# Computed Young's modulus and maximum zone-centre phonon frequency without LO shift of crystals of space group P3m1

The following table gives calculated Young's modulus and maximum zone-centre phonon frequency without LO shift for 10 crystals of space group P3m1. The calculations used MACE-MPA-0 as implemented in MACE.

| crystal | Young's modulus (GPa) | max. phonon at Γ, no LO shift (cm⁻¹) |
|---|---|---|
| AlGa5As5P | 89.8 | 340.0 |
| SnPb3C4 | 107.9 | 454.7 |
| Co5Ru3 | 296.6 | 255.2 |
| CaZn2Cd3O6 | 58.6 | 516.6 |
| Ti2NbCN2 | 406.6 | 607.7 |
| B2PN | 236.3 | 731.0 |
| AlCuAg | 91.0 | 257.4 |
| AlGaInP3 | 98.8 | 425.2 |
| CoRhRu | 368.4 | 238.4 |
| AlIn5As2P4 | 71.2 | 398.3 |

The table shows no clear relation between the Young's modulus and the maximum zone-centre phonon frequency without LO shift. The maximum zone-centre phonon frequency without LO shift ranges from 238.4 cm⁻¹ for CoRhRu to 731.0 cm⁻¹ for B2PN.